### The elastic constant C13, Debye temperature, band gap and Poisson's ratio of crystals of space group P6_3/mmc

The 10 crystals of space group P6_3/mmc in the table below were calculated with r2SCAN in GPAW 26.7.0, and for each we give the elastic constant C13, Debye temperature, band gap and Poisson's ratio.

| crystal | C13 (GPa) | elastic Debye temperature (K) | band gap (eV) | Poisson's ratio |
|---|---|---|---|---|
| Al | 63.3 | 489 | 0.0 | 0.317 |
| CsLiS | 12.7 | 245 | 2.7 | 0.224 |
| NaLiS | 19.5 | 451 | 3.8 | 0.211 |
| NaCuAs | 17.6 | 269 | 0.0 | 0.296 |
| MoB2 | 83.6 | 904 | 0.0 | 0.182 |
| Na3Sb | 4.2 | 242 | 1.0 | 0.231 |
| RbLiS | 14.2 | 300 | 2.9 | 0.214 |
| KLiS | 15.3 | 393 | 3.4 | 0.204 |
| NaAuTe | 11.2 | 149 | 0.0 | 0.340 |
| NaBeAs | 9.9 | 426 | 1.7 | 0.192 |

Broadly, where the elastic constant C13 is higher, the Debye temperature is higher too. Compare NaCuAs and NaBeAs. NaCuAs has the higher elastic constant C13, 17.6 GPa against 9.9 GPa, yet the Debye temperature of NaCuAs, at 269 K, is lower than the 426 K of NaBeAs. MoB2 has the highest Debye temperature in the table, at 904 K, and NaAuTe has the lowest Debye temperature, at 149 K.